## Computed Fermi velocity, formation energy and lattice parameter a of crystals of space group P-3m1 that contain nitrogen

The table lists the Fermi velocity, formation energy and lattice parameter a of 9 crystals of space group P-3m1 that contain nitrogen, calculated with r2SCAN in the unnamed plane-wave code. The column for mean atomic mass reflects only the formula of each crystal, not any calculated property.

| crystal | mean Fermi velocity (×10⁵ m/s) | formation energy (eV/atom) | mean atomic mass (u) | a (Å) |
|---|---|---|---|---|
| ZrMoN2 | 3.4 | −0.942 | 53.80 | 2.9661 |
| TiTaN2 | 3.5 | −1.351 | 64.21 | 2.9243 |
| HfTaN2 | 5.0 | −1.223 | 96.86 | 2.9985 |
| ZrTaN2 | 5.1 | −1.263 | 75.05 | 3.0249 |
| ZrCrN2 | 5.3 | −1.093 | 42.81 | 3.0642 |
| Zr2CN | 5.4 | −1.366 | 52.12 | 3.2314 |
| Hf2CN | 5.8 | −1.376 | 95.75 | 3.1861 |
| NbMoN2 | 6.1 | −0.812 | 54.22 | 2.8883 |
| WMoN2 | 7.6 | −0.373 | 76.95 | 2.8417 |

Where the formation energy is higher, the lattice parameter a is usually smaller. ZrCrN2 has a higher formation energy than TiTaN2 (−1.093 eV/atom against −1.351 eV/atom), yet its lattice parameter a is larger, at 3.0642 Å against 2.9243 Å. The 3 crystals that contain molybdenum have a mean lattice parameter a of 2.8987 Å. For the others, the mean is 3.0716 Å. Moving down the group in the series TiTaN2 2.9243 Å, ZrTaN2 3.0249 Å, HfTaN2 2.9985 Å alters the lattice parameter a without a consistent rise or fall.